For 10 crystals that contain cobalt, the density, formation energy and volume per atom were calculated with LDA, using GPAW 26.7.0, and the results are collected in the following table. Unlike the other columns, the mean atomic mass is obtained from the formula alone and was not calculated.

```
crystal,mean atomic mass (u),density (g/cm³),formation energy (eV/atom),volume per atom (Å³)
Co4NiPdS8 (F-43m),47,5.5,-0.6898,14.11
ZrCo6Si5Ge (P6mm),51,7.2,-0.6813,11.65
CoNiSiGe (Pmn2_1),55,7.6,-0.5061,11.96
TiCo2 (cubic Laves),55,8.0,-0.4021,11.43
CoPtRuMoSi8 (P2/m),56,6.5,-0.3173,14.47
HfInFeCo (F-43m),102,12.1,-0.3028,14.02
NbCo2 (cubic Laves),70,9.8,-0.2503,11.94
Co3Pt (Cu3Au type),93,13.6,-0.0231,11.39
CoPd (NiAs type),83,11.1,0.1306,12.41
Tl3CoAu (P3m1),174,14.2,0.2294,20.35
```

When the mean atomic mass is compared with the volume per atom, no consistent pattern is found for these crystals. At one end of the range lies Tl3CoAu, whose volume per atom of 20.35 Å³ is the largest in the table. At the other end lies Co3Pt, with 11.39 Å³.